For 7 point defects in crystals that contain carbon, this entry gives maximum shift of a host atom and gap between filled and empty levels as obtained from PBEsol calculations in the unnamed code.

| crystal | crystal structure | defect | max. shift of a host atom (Å) | gap between filled and empty levels (eV) |
|---|---|---|---|---|
| SiC | R3m | C vacancy (site 5 of 5), cell of 69 atoms | 0.05 | 0.00 |
| Si5SnC6 | P3m1 | Si-on-Sn antisite, cell of 48 atoms | 0.24 | 1.12 |
| SnC | P6_3mc | Sn vacancy (site 2 of 2), +0.8% biaxial strain in the (0001) plane, cell of 31 atoms | 0.25 | 0.00 |
| C | diamond | H interstitial, cell of 55 atoms | 0.36 | 0.00 |
| TiSiC2 | R3m | C-on-Ti antisite, cell of 64 atoms | 0.36 | 0.84 |
| GeC3 | P-4m2 | Ge vacancy, cell of 31 atoms | 0.43 | 1.37 |
| ZnCO3 | R-3c | C interstitial, cell of 41 atoms | 0.73 | 1.90 |

The maximum shift of a host atom and the gap between filled and empty levels mostly rise together in this table. Compared with the Si-on-Sn antisite in Si5SnC6, the H interstitial in C has a larger maximum shift of a host atom, 0.36 Å against 0.24 Å. Even so, its gap between filled and empty levels of 0.00 eV is smaller than that of the Si-on-Sn antisite in Si5SnC6, 1.12 eV.